### Computed mean nearest-neighbour distance, band gap and density of crystals of space group Fm-3m

The table lists the mean nearest-neighbour distance, band gap and density of 19 crystals of space group Fm-3m, all calculated with vdW-DF-cx in SIESTA 5.4.2.

```json
[
  {"crystal": "K2NiF6", "mean nearest-neighbour distance (Å)": 2.046, "band gap (eV)": 1.56, "density (g/cm³)": 3.10},
  {"crystal": "Sr2HfTiO6", "mean nearest-neighbour distance (Å)": 2.136, "band gap (eV)": 2.52, "density (g/cm³)": 6.44},
  {"crystal": "Sr2CaWO6", "mean nearest-neighbour distance (Å)": 2.148, "band gap (eV)": 2.73, "density (g/cm³)": 5.86},
  {"crystal": "Ba2HfTiO6", "mean nearest-neighbour distance (Å)": 2.174, "band gap (eV)": 2.43, "density (g/cm³)": 7.34},
  {"crystal": "BaSrNb2O6", "mean nearest-neighbour distance (Å)": 2.200, "band gap (eV)": 0.00, "density (g/cm³)": 6.27},
  {"crystal": "BaNb2PbO6", "mean nearest-neighbour distance (Å)": 2.207, "band gap (eV)": 0.00, "density (g/cm³)": 7.68},
  {"crystal": "Rb2AgPdF6", "mean nearest-neighbour distance (Å)": 2.288, "band gap (eV)": 0.00, "density (g/cm³)": 5.11},
  {"crystal": "Rb2WCl6", "mean nearest-neighbour distance (Å)": 2.619, "band gap (eV)": 0.00, "density (g/cm³)": 3.98},
  {"crystal": "Y6Tl2SiC", "mean nearest-neighbour distance (Å)": 2.682, "band gap (eV)": 0.00, "density (g/cm³)": 6.17},
  {"crystal": "Rb2SnCl6", "mean nearest-neighbour distance (Å)": 2.726, "band gap (eV)": 2.03, "density (g/cm³)": 3.23},
  {"crystal": "Cs2AgAsCl6", "mean nearest-neighbour distance (Å)": 2.772, "band gap (eV)": 1.12, "density (g/cm³)": 3.91},
  {"crystal": "Li3Hg", "mean nearest-neighbour distance (Å)": 2.791, "band gap (eV)": 0.00, "density (g/cm³)": 5.49},
  {"crystal": "Li3Sb", "mean nearest-neighbour distance (Å)": 2.852, "band gap (eV)": 0.76, "density (g/cm³)": 3.31},
  {"crystal": "Cs2AgSbCl6", "mean nearest-neighbour distance (Å)": 2.887, "band gap (eV)": 1.26, "density (g/cm³)": 3.87},
  {"crystal": "Ba6AsPN2", "mean nearest-neighbour distance (Å)": 2.893, "band gap (eV)": 0.00, "density (g/cm³)": 5.21},
  {"crystal": "Cs2AgBiCl6", "mean nearest-neighbour distance (Å)": 2.900, "band gap (eV)": 1.70, "density (g/cm³)": 4.23},
  {"crystal": "Cs2NaLaCl6", "mean nearest-neighbour distance (Å)": 2.960, "band gap (eV)": 4.86, "density (g/cm³)": 3.22},
  {"crystal": "Li3La", "mean nearest-neighbour distance (Å)": 3.235, "band gap (eV)": 0.00, "density (g/cm³)": 2.55},
  {"crystal": "K3LaI6", "mean nearest-neighbour distance (Å)": 3.409, "band gap (eV)": 3.35, "density (g/cm³)": 3.25}
]
```

The density and the band gap show no evident connection here. With nearly equal density, 3.31 g/cm³ for Li3Sb and 3.25 g/cm³ for K3LaI6, the two crystals differ clearly in band gap: 0.76 eV against 3.35 eV. Down the group the band gap rises at each step: Cs2AgAsCl6 1.12 eV, Cs2AgSbCl6 1.26 eV, Cs2AgBiCl6 1.70 eV.